# Band gap and effective electron mass for a set of crystals of space group R3m that contain oxygen

Table contents: band gap and effective electron mass of 12 crystals of space group R3m that contain oxygen, from LDA calculations performed with CP2K. Input structures were relaxed with r2SCAN in a separate step. Mean atomic mass is determined by the formula and was not computed.

```
crystal	band gap (eV)	mean atomic mass (u)	electron mass (mₑ)
Zn3GaInO6	0.36	43.33	0.1
Zn3AlInO6	0.55	39.45	0.2
Al4Cd2S7O	0.77	40.94	0.2
ScZn3InO6	1.03	41.08	0.3
ScZnInO4	1.69	41.31	0.3
ScGe3H3O6	1.91	27.84	0.8
CaZnO2	2.22	34.36	0.4
MgAlInO4	2.50	32.87	0.3
ZrTiPb2O6	2.59	64.95	1.3
ScSbO3	3.24	42.94	0.6
ScH3C3O6	3.46	13.85	1.2
ScAlMgO4	4.25	22.89	0.4
```

ScAlMgO4 has the largest band gap in the table (4.25 eV), and Zn3GaInO6 has the smallest band gap (0.36 eV). A larger band gap is mostly accompanied by a larger effective electron mass.

ScAlMgO4 deviates from this trend: its band gap (4.25 eV) exceeds that of ZrTiPb2O6 (2.59 eV), yet its effective electron mass (0.4 mₑ) is smaller than that of ZrTiPb2O6 (1.3 mₑ). A further deviation occurs for MgAlInO4 and ScGe3H3O6. With band gap values of 2.50 eV and 1.91 eV, MgAlInO4 has the larger band gap, yet its effective electron mass (0.3 mₑ) is smaller than that of ScGe3H3O6 (0.8 mₑ). Crystals that contain zinc (5 in total) show a mean band gap of 1.17 eV, compared with 2.67 eV for the others.